The values in the table below are the density and volume per atom of 11 crystals of space group I-4m2, calculated with PBEsol using VASP. The mean atomic mass follows from the formula of each crystal and is not one of the calculated results.

```
crystal     density (g/cm³)  volume per atom (Å³)  mean atomic mass (u)
B7SbN6                 4.46                 7.485                 20.11
Ti2Al3N3O4             3.65                10.710                 23.56
SnAsO4                 5.50                12.973                 42.94
LaNb2AgO7              5.71                14.405                 49.51
SnBiO4                 6.97                15.544                 65.28
SmGa2FeNi              8.12                16.534                 80.87
GaSb                   6.97                22.823                 95.74
CdPbSeS                7.38                24.212                107.66
ZrHfSe4                6.41                25.301                 97.60
RbZn2AsSe              4.38                28.049                 74.02
MgHg2Te3               6.54                34.194                134.71
```

The mean atomic mass and the density broadly go together here, so that a higher mean atomic mass usually comes with a higher density. Not every pair fits, though. MgHg2Te3 has a mean atomic mass of 134.71 u and SmGa2FeNi one of 80.87 u, so MgHg2Te3 is the one with the higher mean atomic mass, and still its density of 6.54 g/cm³ is lower than the 8.12 g/cm³ of SmGa2FeNi. The lower density of MgHg2Te3 compared with SmGa2FeNi, despite its heavier atoms, comes down to volume. Each atom takes up 34.194 Å³, against 16.534 Å³ for SmGa2FeNi, and since density is mean atomic mass over volume per atom, that is the whole explanation. The highest density belongs to SmGa2FeNi and the lowest density belongs to Ti2Al3N3O4, with values of 8.12 g/cm³ and 3.65 g/cm³.